Computed density, lattice parameter a and elastic constant C12 for crystals of the Cu3Au type

For 10 crystals of the Cu3Au type, we calculated the density, lattice parameter a and elastic constant C12. The calculations used vdW-DF-cx and were carried out in SIESTA.

| crystal | density (g/cm³) | a (Å) | C12 (GPa) |
|---|---|---|---|
| YAl3 | 3.69 | 4.2442 | 38.49 |
| ScAl3 | 3.03 | 4.0998 | 42.70 |
| YIn3 | 7.45 | 4.5883 | 43.49 |
| ScIn3 | 7.19 | 4.4803 | 45.02 |
| ScGa3 | 6.19 | 4.0857 | 52.04 |
| YPb3 | 10.42 | 4.8381 | 52.30 |
| Fe3Pt | 12.10 | 3.6782 | 164.93 |
| HfIr3 | 20.57 | 3.9354 | 239.08 |
| NbIr3 | 18.87 | 3.8912 | 243.23 |
| TaIr3 | 21.32 | 3.8931 | 249.91 |

There is a clear tendency here. The elastic constant C12 is usually higher when the density is higher. YIn3 and ScGa3 break the pattern. The density of YIn3, 7.45 g/cm³, is higher than the 6.19 g/cm³ of ScGa3. Even so, its elastic constant C12 is lower: 43.49 GPa against 52.04 GPa. The elastic constant C12 is highest for TaIr3 (249.91 GPa) and lowest for YAl3 (38.49 GPa).